## Elastic constant C12, mean nearest-neighbour distance and maximum zone-centre phonon frequency without LO shift in crystals that contain carbon

I ran PET-OMat-S calculations in UPET 0.3.1 on 9 crystals that contain carbon to get their elastic constant C12, mean nearest-neighbour distance and maximum zone-centre phonon frequency without LO shift. The table gives the results.

| crystal | structure | C12 (GPa) | mean nearest-neighbour distance (Å) | max. phonon at Γ, no LO shift (cm⁻¹) |
|---|---|---|---|---|
| NaAgB2C2 | P-3m1 | 101 | 1.978 | 1015.3 |
| Ti5C2N3 | I4/mmm | 150 | 2.127 | 621.3 |
| HfWCN | P3m1 | 154 | 2.218 | 723.0 |
| Hf2NbCN2 | P3m1 | 146 | 2.233 | 628.2 |
| TiWSiC | R3m | 123 | 2.253 | 673.2 |
| Zr3CN | R3m | 87 | 2.281 | 538.9 |
| Ta2GaC | R3m | 114 | 2.345 | 656.6 |
| Lu2MgC2 | P-3m1 | 87 | 2.457 | 446.2 |
| Zr4ZnAlC2 | P-6m2 | 70 | 2.482 | 557.1 |

I see the mean nearest-neighbour distance and the elastic constant C12 moving in opposite directions in most cases: a crystal with a larger mean nearest-neighbour distance usually has a lower elastic constant C12. An exception I find is Hf2NbCN2, whose mean nearest-neighbour distance (2.233 Å) is larger than that of NaAgB2C2 (1.978 Å) while its elastic constant C12 (146 GPa) is higher than that of NaAgB2C2 (101 GPa). The elastic constant C12 ranges from 70 GPa for Zr4ZnAlC2 to 154 GPa for HfWCN.